Point defects in crystals that contain germanium: maximum atomic spin moment and maximum gap near the Fermi level

The table lists the maximum atomic spin moment and maximum gap near the Fermi level of 9 point defects in crystals that contain germanium. All values were calculated with rSCAN in VASP. The atomic positions and cell shapes were taken from a prior PBE relaxation.

| crystal | crystal structure | defect | max. spin moment of an atom (μB) | max. gap near the Fermi level (eV) |
|---|---|---|---|---|
| Si5GeN8 | R-3m | 6.25% C | 0.34 | 1.44 |
| Ge3N4 | I-43d | F interstitial, cell of 29 atoms | 0.10 | 1.66 |
| La3AgGeS7 | P6_3 | La vacancy, cell of 23 atoms | 0.21 | 1.82 |
| Si3Ge3N8 | P-6 | Si vacancy, cell of 27 atoms | 0.73 | 2.01 |
| Si2GeN4 | I-42d | 25% In | 0.20 | 2.09 |
| SiGeO4 | I-4 | Sb-doped, cell of 30 atoms | 0.19 | 2.60 |
| MgGeN2 | R-3m | Mg vacancy, cell of 27 atoms | 0.16 | 2.76 |
| Si3GeO8 | Cmmm | Si vacancy (site 1 of 2), cell of 23 atoms | 0.48 | 3.91 |
| ZrHfGe2O8 | I-4 | Ga-doped, cell of 24 atoms | 0.11 | 4.46 |

The maximum gap near the Fermi level of Ga-doped ZrHfGe2O8 is the largest in this set, at 4.46 eV. At the other end, Si5GeN8 with 6.25% C has a maximum gap near the Fermi level of 1.44 eV. Within this set, the maximum atomic spin moment does not follow the maximum gap near the Fermi level in any evident way. Splitting the table helps here. The 3 crystals that contain oxygen average 3.66 eV in maximum gap near the Fermi level, and the rest average 1.96 eV.